### Electron affinity, band gap and ionisation energy of films that contain sulfur

Below are the electron affinity, band gap and ionisation energy of 13 films that contain sulfur. Each value was computed with revPBE in GPAW 26.7.0. Structural relaxation preceded the calculations and was done with PBE.

```
crystal             crystal structure                     film  electron affinity (eV)  band gap (eV)  ionisation energy (eV)
ZnS(11-20)                   wurtzite                    7.7 Å                   3.408           2.74                   6.148
SrS(001)                            –  12 Å, Sr at the surface                   1.774           2.69                   4.459
MgHgS2(11-20)                     R3m                    4.1 Å                   3.383           2.67                   6.051
CdS(11-20)                   wurtzite                    4.2 Å                   3.525           2.57                   6.092
ZnCdSeS(11-20)                   P3m1                    4.1 Å                   3.481           2.56                   6.039
Mg2Zn8Se5S5(11-20)                  –   8 Å, Se at the surface                   3.389           2.55                   5.942
Zn3CdSe2S2(11-20)                P3m1                    6.0 Å                   3.662           2.18                   5.846
Mg2Zn8S5O5(11-20)                   –    8 Å, O at the surface                   3.616           1.81                   5.428
GaCuS2(110)                     I-42d                    7.6 Å                   3.855           1.39                   5.241
SnS(010)                         Pnma                    4.0 Å                   3.714           1.29                   5.009
Ge2TeS(010)                        Cm                   10.1 Å                   3.841           0.89                   4.728
NaBiSeS(11-20)                    R3m                    6.2 Å                   3.803           0.78                   4.582
CoSbS(001)                      P2_13                   11.7 Å                   4.211           0.19                   4.402
```

CoSbS(001) has the largest electron affinity in the table (4.211 eV). The smallest electron affinity is found for SrS(001) (1.774 eV). There is a general tendency for the band gap to be smaller where the electron affinity is larger.

ZnS(11-20) and MgHgS2(11-20) run against this tendency. Although the electron affinity of ZnS(11-20) is larger, 3.408 eV as against 3.383 eV, its band gap (2.74 eV) is larger than that of MgHgS2(11-20) (2.67 eV). The tendency is also broken by CdS(11-20) and Mg2Zn8Se5S5(11-20). Although the electron affinity of CdS(11-20) is larger, at 3.525 eV against 3.389 eV, its band gap of 2.57 eV is larger than the 2.55 eV of Mg2Zn8Se5S5(11-20).